Films with (11-20) faces compared by density of states near the Fermi level and work function

For 7 films with (11-20) faces, the table gives the density of states near the Fermi level and work function as calculated with PBE in Quantum ESPRESSO 7.5. The calculations start from crystal structures that PBEsol has already relaxed.

| crystal | crystal structure | film | DOS within 0.2 eV of the Fermi level (states/eV per atom) | work function (eV) |
|---|---|---|---|---|
| TiN(11-20) | – | 7 Å, Ti at the surface | 0.60 | 3.9 |
| Ti3Cr2N5(11-20) | – | 7 Å, Cr at the surface | 0.37 | 4.2 |
| Ti3Mo2N5(11-20) | – | 7 Å, Mo at the surface | 0.67 | 4.3 |
| Ag2Au3Hg(11-20) | – | 9 Å, Hg at the surface | 0.32 | 4.5 |
| TiAl2Ni3(11-20) | P-3m1 | 8.2 Å | 0.58 | 4.5 |
| NbSbF(11-20) | R3m | 7.6 Å | 0.62 | 4.7 |
| AuPt(11-20) | WC type | 12.5 Å | 0.60 | 5.2 |

Knowing the density of states near the Fermi level of a crystal in this table tells us little about its work function.